## Table of band gap, formation energy, transverse speed of sound and density for crystals that contain gallium

We calculated the band gap, formation energy, transverse speed of sound and density of 12 crystals that contain gallium with r2SCAN in the unnamed code. The table reports the results.

```
crystal       structure  band gap (eV)  formation energy (eV/atom)  transverse speed of sound (km/s)  density (g/cm³)
GaIn2Sb2As         Imm2          0.000                      -0.261                             2.189             5.57
GaIn3SbP3           R3m          0.406                      -0.304                             2.609             4.94
AlGa2In3As6        P3m1          0.352                      -0.413                             2.585             5.19
Ga2InN3            Imm2          1.064                      -0.431                             3.692             6.49
AlGaIn2As2P2       Fmm2          1.186                      -0.461                             2.911             4.62
Al2GaIn3N6         P31m          1.178                      -0.591                             3.676             5.84
GaInS3              R32          0.896                      -0.690                             2.539             4.61
AlGa5N6              R3          2.748                      -0.815                             4.540             5.67
Al3Ga2InN6         P31m          2.625                      -1.012                             4.629             5.04
GaInO3              R3c          2.442                      -1.926                             3.407             7.03
AlGaO3              R3c          4.806                      -2.685                             4.992             5.32
ScAlGa2O6            R3          4.782                      -2.790                             4.423             5.21
```

The transverse speed of sound ranges from 2.189 km/s for GaIn2Sb2As to 4.992 km/s for AlGaO3. Where the band gap is larger, the transverse speed of sound is usually higher too. One exception is AlGaIn2As2P2. Its band gap of 1.186 eV exceeds the 1.064 eV of Ga2InN3, but its transverse speed of sound (2.911 km/s) is lower than that of Ga2InN3 (3.692 km/s).